For 12 crystals of three elements we compute the bulk modulus and elastic constant C11 with HISS in the unnamed code. The table gives the values.

| crystal | bulk modulus (GPa) | C11 (GPa) |
|---|---|---|
| ZnCd3Te4 (P3m1) | 44.2 | 67 |
| BaMgGa3 (I-4m2) | 47.5 | 84 |
| BaMgAl3 (I-4m2) | 49.1 | 87 |
| Mg2Sc6C (Fm-3m) | 65.1 | 99 |
| Mg2Sc6N (Fm-3m) | 66.2 | 108 |
| Be4CdTe5 (I-4m2) | 58.2 | 110 |
| LaCuO2 (P6_3/mmc) | 111.8 | 172 |
| TiPtGe (half-Heusler) | 184.0 | 253 |
| TiNiGe (half-Heusler) | 175.3 | 285 |
| In3BN4 (P-43m) | 199.0 | 288 |
| HfCdN2 (P3m1) | 194.2 | 356 |
| TaW2Mo (Heusler) | 299.4 | 514 |

In most cases a higher bulk modulus comes with a higher elastic constant C11. A comparison of Mg2Sc6C and Be4CdTe5 runs against this tendency. Mg2Sc6C has the higher bulk modulus of the two (65.1 GPa against 58.2 GPa), while its elastic constant C11 (99 GPa) is lower than that of Be4CdTe5 (110 GPa).